## Calculated minimum optical phonon frequency and mean nearest-neighbour distance of crystals of space group Amm2

For 14 crystals of space group Amm2, the minimum optical phonon frequency and mean nearest-neighbour distance were calculated with PET-OMAD-S, using UPET 0.3.1, and are summarised in the table.

```
crystal     min. optical phonon at Γ (cm⁻¹)  mean nearest-neighbour distance (Å)
TiWO5                                -354.0                                1.882
ZrWO5                                -117.9                                1.910
MoPbO5                               -281.3                                1.927
Ta3VS10                               -53.7                                2.240
LiNbS3                               -129.4                                2.292
V2Ru3MoSi3                             77.7                                2.429
TiAlRu                                -45.5                                2.577
TiNbGe4                                90.3                                2.613
ZrTaSi2                                49.0                                2.633
Zr2GaSb                                66.8                                2.735
CaHfPt2                                78.6                                2.775
SrHfPt2                                62.8                                2.784
BaHfPt2                                52.6                                2.792
Ca2SnSb                                40.3                                3.086
```

On the whole, the mean nearest-neighbour distance is larger where the minimum optical phonon frequency is higher, although the tendency is not strict. An exception is seen for TiNbGe4 and Ca2SnSb: TiNbGe4 has the higher minimum optical phonon frequency of the two (90.3 cm⁻¹ against 40.3 cm⁻¹), yet its mean nearest-neighbour distance is smaller (2.613 Å against 3.086 Å). The phonon frequencies are tabulated with imaginary values shown as negative. Any such value implies that the structure, in this form, is not stable.